Point defects in crystals that contain tin: calculated maximum shift of a host atom and defect formation energy

Using PBEsol calculations run in VASP, the maximum shift of a host atom and defect formation energy were determined for 11 point defects in crystals that contain tin. The results are shown below.

```
crystal,crystal structure,defect,max. shift of a host atom (Å),defect formation energy (eV)
SnPbSeS,R3m,"Sn-on-S antisite, cell of 28 atoms",0.097,2.2
MgCdSn2O6,R3,"Cd-on-Sn antisite (site 2 of 2), cell of 40 atoms",0.132,5.3
Si5SnC6,P3m1,"Sn vacancy, cell of 47 atoms",0.166,4.0
Si7Sn,P-43m,"Si-on-Sn antisite, cell of 64 atoms",0.166,-0.6
Si14GeSn,P-42m,"Ge interstitial, cell of 33 atoms",0.172,3.0
ZnSnAs2,R3m,"As-on-Zn antisite, cell of 28 atoms",0.221,1.9
Si2GeSn3N8,Imm2,"N vacancy (next to 1 Ge, 1 Si and 2 Sn), cell of 27 atoms",0.258,1.8
Ge2SnN4,Imma,"Ge vacancy (6-fold site), cell of 27 atoms",0.781,5.4
HfSnO4,Cmmm,"Sn vacancy, −0.75% biaxial strain in the (001) plane, cell of 23 atoms",0.901,10.5
Si11Sn,P-4m2,"Si vacancy (site 6 of 6), cell of 23 atoms",1.024,3.2
SnPbTe2,R-3m,"Pb interstitial, cell of 29 atoms",3.265,2.2
```

Here the maximum shift of a host atom varies without any evident dependence on the defect formation energy. The two ends of the range in defect formation energy are marked by the Sn vacancy in HfSnO4, with 10.5 eV, and by the Si-on-Sn antisite in Si7Sn, with −0.6 eV.

All defects considered here are neutral. Their energies are given for atoms exchanged with the pure elements.